A comparison of mean nearest-neighbour distance and formation energy across crystals of three elements

The table below lists the mean nearest-neighbour distance and formation energy of 12 crystals of three elements, as calculated with MACE-MPA-0 in MACE. It should be kept in mind that the mean atomic mass is determined by the formula, not by the calculations.

```json
[
  {"crystal": "SrZrO3", "structure": "R3m", "mean atomic mass (u)": 45.4, "mean nearest-neighbour distance (Å)": 2.19, "formation energy (eV/atom)": -3.356},
  {"crystal": "ZrTi3O8", "structure": "P2/m", "mean atomic mass (u)": 30.2, "mean nearest-neighbour distance (Å)": 1.99, "formation energy (eV/atom)": -3.227},
  {"crystal": "Zr3SiO8", "structure": "Pmm2", "mean atomic mass (u)": 35.8, "mean nearest-neighbour distance (Å)": 1.92, "formation energy (eV/atom)": -3.136},
  {"crystal": "Mg5CdO6", "structure": "Cm", "mean atomic mass (u)": 27.5, "mean nearest-neighbour distance (Å)": 2.00, "formation energy (eV/atom)": -2.477},
  {"crystal": "HfPbO4", "structure": "P-4m2", "mean atomic mass (u)": 74.9, "mean nearest-neighbour distance (Å)": 2.11, "formation energy (eV/atom)": -2.257},
  {"crystal": "Hf5TaC4", "structure": "P-3m1", "mean atomic mass (u)": 112.1, "mean nearest-neighbour distance (Å)": 2.24, "formation energy (eV/atom)": -0.703},
  {"crystal": "NaCuSe", "structure": "P4/nmm", "mean atomic mass (u)": 55.2, "mean nearest-neighbour distance (Å)": 2.71, "formation energy (eV/atom)": -0.605},
  {"crystal": "PdPtSn2", "structure": "Pmn2_1", "mean atomic mass (u)": 134.7, "mean nearest-neighbour distance (Å)": 2.70, "formation energy (eV/atom)": -0.536},
  {"crystal": "SmLuIn2", "structure": "Heusler", "mean atomic mass (u)": 138.7, "mean nearest-neighbour distance (Å)": 3.27, "formation energy (eV/atom)": -0.449},
  {"crystal": "TaAlCo2", "structure": "P4/mmm", "mean atomic mass (u)": 81.4, "mean nearest-neighbour distance (Å)": 2.53, "formation energy (eV/atom)": -0.402},
  {"crystal": "TaNb2Sb", "structure": "Ama2", "mean atomic mass (u)": 122.1, "mean nearest-neighbour distance (Å)": 2.73, "formation energy (eV/atom)": -0.235},
  {"crystal": "Mn2CoSb", "structure": "F-43m", "mean atomic mass (u)": 72.6, "mean nearest-neighbour distance (Å)": 2.61, "formation energy (eV/atom)": 0.014}
]
```

The formation energy and the mean nearest-neighbour distance rise together in most cases, though not in every pair of crystals. One departure concerns TaAlCo2 and NaCuSe. With a formation energy of -0.402 eV/atom, TaAlCo2 exceeds NaCuSe (-0.605 eV/atom), while its mean nearest-neighbour distance, at 2.53 Å, is smaller than that of NaCuSe, at 2.71 Å. Within this set, the highest formation energy belongs to Mn2CoSb (0.014 eV/atom), while the lowest formation energy is found for SrZrO3 (-3.356 eV/atom).